The numbers below are calculated, not measured: densities of states near the Fermi level for 17 crystals that contain germanium, obtained with PBEsol in GPAW. The crystal structures were relaxed beforehand with r2SCAN, not with the method used for these values. The mean atomic mass is listed for reference. It is fixed by the composition, not computed.

| crystal | DOS within 0.2 eV of the Fermi level (states/eV per atom) | mean atomic mass (u) |
|---|---|---|
| GePb5C4 (Imm2) | 0.10 | 116 |
| TaGe2 (P6_222) | 0.37 | 109 |
| Ba2CdGeO5 (Pmm2) | 0.15 | 60 |
| GeSn (Fmmm) | 0.38 | 96 |
| GeSn (wurtzite) | 0.03 | 96 |
| GeSnS4 (Cmmm) | 0.15 | 53 |
| Ti3Co3SiGe2 (P-6) | 0.78 | 55 |
| Cu2GeSe3 (Imm2) | 0.16 | 73 |
| Ti2TaPd3Ge3 (Amm2) | 0.50 | 90 |
| Be2GeSnBi4 (I-4) | 0.07 | 131 |
| PdPtSiGe (Pmc2_1) | 0.25 | 101 |
| ZrSi2Ge2C (Imm2) | 0.12 | 51 |
| Ge5Sn3 (Cm) | 0.16 | 90 |
| WMoSi3Ge (Amm2) | 0.10 | 73 |
| CoGe (P2_13) | 0.37 | 66 |
| Ti2WGe6 (C222) | 0.31 | 79 |
| Mn3Ge (P6_3/mmc) | 1.29 | 59 |

There is no clear trend linking density of states near the Fermi level and mean atomic mass among the entries here.